Recorded below are the bulk modulus, elastic constant C33, volume per atom and Debye temperature of 14 crystals of four elements. Every value was calculated with PET-MAD-S 1.6+D3(BJ) using UPET 0.3.1.

```
crystal               bulk modulus (GPa)  C33 (GPa)  volume per atom (Å³)  elastic Debye temperature (K)
Y2Sc3Al2N7 (R3m)                  194.98        447                11.196                         792.63
AlGaInN3 (P3m1)                   180.45        392                12.271                         563.32
Al2BAsP2 (P3m1)                    92.15        226                18.116                         543.64
CaAlSbO (P6_3mc)                   62.41        101                20.950                         362.90
MgZn4Se2S3 (R3m)                   67.98        126                21.108                         312.46
AlGaInP3 (P3m1)                    76.10        158                21.791                         387.43
Mg3CdSeS3 (P3m1)                   57.49         93                23.815                         283.46
Al3GaBiAs3 (R3m)                   61.47        129                24.630                         300.39
Zn2Cd3HgSe6 (P3m1)                 53.06         98                26.438                         191.67
In3CuP2Te2 (P-4m2)                 57.84         78                27.418                         232.44
Zn4Hg4Te5S3 (P3m1)                 50.63        102                27.804                         179.87
CdAg2SiTe4 (I-42m)                 47.24         60                31.008                         166.04
MgCd4Te3Se2 (R3m)                  42.25         68                31.659                         167.75
Cs4RbCa2As3 (I4/mmm)               21.41         40                37.867                         176.52
```

On the whole, the bulk modulus is higher where the elastic constant C33 is higher. An exception is Zn4Hg4Te5S3: its elastic constant C33 is higher than that of In3CuP2Te2 (102 GPa against 78 GPa), yet its bulk modulus is lower (50.63 GPa against 57.84 GPa). A mean elastic constant C33 of 242 GPa is found for the 6 crystals that contain aluminium, and of 83 GPa for the rest.